### Values of minimum direct gaps across crystals that contain calcium

The table lists the minimum direct gaps of 8 crystals that contain calcium, calculated with r2SCAN in VASP 6.6.1. All structures had been relaxed with PBE prior to these calculations. The mean atomic mass requires no calculation, as the formula determines it.

| crystal | structure | minimum direct gap (eV) | mean atomic mass (u) |
|---|---|---|---|
| Sr3CaSe4 | Cmmm | 2.6 | 77.35 |
| Ca2LaTaO6 | I4/m | 4.1 | 49.60 |
| BaCaYAsO6 | F-43m | 4.1 | 43.72 |
| SrCa2MgSi2 | Pmn2_1 | 0.5 | 41.38 |
| Ca2SbPO6 | Fm-3m | 3.4 | 32.89 |
| CaF2 | Pmc2_1 | 7.3 | 26.02 |
| CaMgF4 | Cmcm | 6.5 | 23.40 |
| CaMgF4 | Cmc2_1 | 7.4 | 23.40 |

CaMgF4 (Cmc2_1) has the largest minimum direct gap in the table at 7.4 eV, while SrCa2MgSi2 has the smallest at 0.5 eV. Crystals with a higher mean atomic mass tend to have a smaller minimum direct gap. Ca2LaTaO6 departs from this trend: its mean atomic mass of 49.60 u exceeds the 41.38 u of SrCa2MgSi2, yet its minimum direct gap of 4.1 eV is larger than the 0.5 eV of SrCa2MgSi2. A mean minimum direct gap of 7.1 eV is found for the 3 crystals that contain fluorine, against 2.9 eV for all others.

The calculations leave open whether every crystal listed can be made. A number of them have not been realised outside computation.